I calculated the elastic constant C13, formation energy and elastic constant C33 of 7 crystals that contain sulfur with r2SCAN+D4 in the unnamed plane-wave code. The results are in the table.

| crystal | structure | C13 (GPa) | formation energy (eV/atom) | C33 (GPa) |
|---|---|---|---|---|
| Al2SeS | P-6m2 | 8.2 | -0.9322 | 31 |
| Ga4TeSe2S | P3m1 | 9.4 | -0.6112 | 30 |
| Ga3InSe2S2 | P3m1 | 9.4 | -0.7207 | 33 |
| K3SI | R3 | 9.8 | -1.4356 | 16 |
| Li3SI | R3 | 18.0 | -1.4848 | 51 |
| Ag3SI | R3 | 38.8 | -0.2552 | 65 |
| CsS2O6 | R-3m | 92.0 | -0.7570 | 280 |

Of the crystals in the table, CsS2O6 has the highest elastic constant C13, 92.0 GPa, and Al2SeS the lowest elastic constant C13, 8.2 GPa. On the whole, the elastic constant C13 is higher where the elastic constant C33 is higher. Not every pair follows the tendency. Al2SeS has a higher elastic constant C33 than K3SI (31 GPa against 16 GPa), yet its elastic constant C13 of 8.2 GPa is lower than the 9.8 GPa of K3SI.